Here are 10 crystals that contain germanium with their minimum direct gaps. None of these numbers were measured. They come from SCAN calculations run in VASP. The structures themselves were not relaxed here. That was done before, with r2SCAN. The mean atomic mass is bookkeeping. It follows from the formula of each crystal.

```json
[
  {"crystal": "SiGe (Ama2)", "mean atomic mass (u)": 50.36, "minimum direct gap (eV)": 0.66},
  {"crystal": "Si6Ge3Sn3N16 (P1)", "mean atomic mass (u)": 34.52, "minimum direct gap (eV)": 3.07},
  {"crystal": "Ru4SiGe3 (R3)", "mean atomic mass (u)": 81.28, "minimum direct gap (eV)": 0.31},
  {"crystal": "Si3Ge (P2_1/m)", "mean atomic mass (u)": 39.22, "minimum direct gap (eV)": 0.55},
  {"crystal": "Sr3HfGeO7 (I4mm)", "mean atomic mass (u)": 52.16, "minimum direct gap (eV)": 3.69},
  {"crystal": "Si3Ge12Sn (Pm)", "mean atomic mass (u)": 67.16, "minimum direct gap (eV)": 0.16},
  {"crystal": "MgGeP2 (P-4m2)", "mean atomic mass (u)": 39.72, "minimum direct gap (eV)": 0.53},
  {"crystal": "Ge2SiN4 (P2_1/m)", "mean atomic mass (u)": 32.77, "minimum direct gap (eV)": 3.37},
  {"crystal": "SiGeO4 (Cmmm)", "mean atomic mass (u)": 27.45, "minimum direct gap (eV)": 3.85},
  {"crystal": "SiGeO4 (C222_1)", "mean atomic mass (u)": 27.45, "minimum direct gap (eV)": 5.11}
]
```

SiGeO4 (C222_1) has the largest minimum direct gap in the table, at 5.11 eV. Si3Ge12Sn has the smallest, at 0.16 eV. In most cases, the crystal with the higher mean atomic mass has the smaller minimum direct gap. The tendency does not hold for Sr3HfGeO7 and Si3Ge. With 52.16 u against 39.22 u, Sr3HfGeO7 has the higher mean atomic mass, but with 3.69 eV against 0.55 eV, its minimum direct gap is larger. Split the table in two. The 3 crystals that contain oxygen average 4.22 eV in minimum direct gap, the rest 1.24 eV.